### Worked example: density of states near the Fermi level, mean nearest-neighbour distance and formation energy of crystals of space group Pmm2 that contain carbon

For this exercise we take 14 crystals of space group Pmm2 that contain carbon and tabulate their density of states near the Fermi level, mean nearest-neighbour distance and formation energy, values that were calculated with PBE using VASP. The mean atomic mass in the table is not a result of the calculations but follows directly from the formula.

| crystal | DOS within 0.2 eV of the Fermi level (states/eV per atom) | mean atomic mass (u) | mean nearest-neighbour distance (Å) | formation energy (eV/atom) |
|---|---|---|---|---|
| Pb5C3 | 0.3 | 134 | 2.44 | 1.27 |
| Ta3NbC4 | 0.8 | 85 | 2.27 | -0.22 |
| NbGeSnC | 0.6 | 74 | 2.24 | 0.51 |
| HfWC2 | 0.7 | 97 | 2.23 | -0.09 |
| SiSnPbC | 0.3 | 92 | 2.22 | 0.39 |
| HfNbW2C4 | 0.6 | 86 | 2.20 | -0.13 |
| WMo3C4 | 0.2 | 65 | 2.20 | -0.19 |
| TiNbW2C4 | 0.7 | 70 | 2.19 | -0.16 |
| RuW2MoC4 | 0.4 | 77 | 2.18 | -0.01 |
| HfSiSnC | 0.7 | 84 | 2.18 | 0.39 |
| NbCrW2C4 | 0.4 | 70 | 2.15 | -0.11 |
| Si2SnC | 0.3 | 47 | 2.11 | 0.45 |
| Si2GeC | 0.1 | 35 | 2.10 | 0.37 |
| Si3Ge2SnC2 | 0.3 | 47 | 2.09 | 0.39 |

Of all the crystals in the table, Pb5C3 has the largest mean nearest-neighbour distance, 2.44 Å, and Si3Ge2SnC2 the smallest, 2.09 Å. The mean nearest-neighbour distance and the mean atomic mass tend to rise together: where the mean nearest-neighbour distance is larger, the mean atomic mass is usually higher too. A case that runs against it is NbGeSnC, whose mean nearest-neighbour distance of 2.24 Å exceeds the 2.20 Å of HfNbW2C4, while its mean atomic mass of 74 u is lower than the value for HfNbW2C4, 86 u.